The table below collects the calculated elastic constant C11, bulk modulus and Debye temperature of 15 crystals of three elements, obtained with MACE-MPA-0 in MACE. The mean atomic mass in the table is not a result of the calculations but follows from the formula.

| crystal | structure | C11 (GPa) | mean atomic mass (u) | bulk modulus (GPa) | elastic Debye temperature (K) |
|---|---|---|---|---|---|
| MgZnO2 | P-4m2 | 206.8 | 30 | 120 | 472.20 |
| Al2TeO6 | P4_2/mnm | 267.3 | 31 | 205 | 731.90 |
| CaGeO3 | cubic perovskite | 276.6 | 32 | 154 | 722.05 |
| BeTeO4 | I-4 | 60.4 | 33 | 27 | 306.66 |
| HfTi5N6 | P-6m2 | 547.6 | 42 | 265 | 762.05 |
| Ni4Si3Ge | R3 | 264.8 | 49 | 174 | 415.72 |
| AlNiCu | P3m1 | 197.9 | 50 | 131 | 389.24 |
| NbMnN | I-4m2 | 318.6 | 54 | 120 | 469.12 |
| AlGa8Ni6 | R-3 | 206.6 | 62 | 126 | 415.36 |
| ZnCdSe2 | I-42d | 61.9 | 84 | 47 | 207.83 |
| ZnSnSe2 | R-3m | 71.5 | 86 | 57 | 197.45 |
| CoRu2Mo | P-6m2 | 427.4 | 89 | 286 | 436.82 |
| CsPbCl3 | cubic perovskite | 45.6 | 89 | 21 | 157.31 |
| CsKI2 | P-3m1 | 14.2 | 106 | 10 | 110.95 |
| TiPdPt2 | P4mm | 288.8 | 136 | 205 | 271.52 |

Broadly, the elastic constant C11 and the bulk modulus move in the same direction: the higher the one, the higher the other, with some exceptions. One exception is NbMnN: its elastic constant C11 is higher than that of Ni4Si3Ge (318.6 GPa against 264.8 GPa), yet its bulk modulus, 120 GPa, is lower than that of Ni4Si3Ge, 174 GPa. In the comparison of MgZnO2 with AlNiCu, the tendency is also broken. Here MgZnO2 shows the higher elastic constant C11, 206.8 GPa as opposed to 197.9 GPa, but a bulk modulus of 120 GPa that is lower than the 131 GPa of AlNiCu. Of the crystals listed, CoRu2Mo has the highest bulk modulus, 286 GPa, and CsKI2 the lowest, 10 GPa.